Here is a table of 11 crystals that contain zinc with their Poisson's ratio, maximum zone-centre phonon frequency without LO shift, longitudinal speed of sound and volume per atom, all calculated with PBE in VASP. As is usual for PBE, the volumes here are probably slightly too large and the densities slightly too low.

| crystal | Poisson's ratio | max. phonon at Γ, no LO shift (cm⁻¹) | longitudinal speed of sound (km/s) | volume per atom (Å³) |
|---|---|---|---|---|
| Zn2In2O5 (P6_3/mmc) | 0.35 | 649 | 5.618 | 13.47 |
| Mg3ZnSe4 (Cm) | 0.34 | 310 | 4.429 | 26.10 |
| ZnNi2Re (Pmmm) | 0.33 | 244 | 4.960 | 12.61 |
| MgZn3Te2S2 (P3m1) | 0.30 | 336 | 4.292 | 25.48 |
| Zn4Se3S (Pm-3m) | 0.30 | 177 | 4.526 | 18.70 |
| SrZnAlSi2 (P3m1) | 0.30 | 350 | 5.075 | 22.59 |
| ZnS (zinc blende) | 0.29 | 261 | 5.323 | 20.18 |
| Zn4Te3Se (R3m) | 0.28 | 209 | 3.804 | 28.02 |
| ZnSiN2 (R3m) | 0.27 | 985 | 7.842 | 10.78 |
| CaMgZnN2 (P2/c) | 0.22 | 547 | 7.194 | 13.02 |
| ZnBe5 (P6/mmm) | 0.16 | 845 | 8.497 | 9.37 |

ZnSiN2 has the highest maximum zone-centre phonon frequency without LO shift, at 985 cm⁻¹, while Zn4Se3S has the lowest, at 177 cm⁻¹. Crystals with a higher maximum zone-centre phonon frequency without LO shift tend to have a higher longitudinal speed of sound as well, though this is a tendency rather than a strict rule. The trend does not hold everywhere. MgZn3Te2S2 has a higher maximum zone-centre phonon frequency without LO shift than ZnNi2Re (336 cm⁻¹ vs. 244 cm⁻¹), and still its longitudinal speed of sound (4.292 km/s) is lower than that of ZnNi2Re (4.960 km/s). The mean maximum zone-centre phonon frequency without LO shift is 232 cm⁻¹ for the 3 crystals that contain selenium and 527 cm⁻¹ for all the others.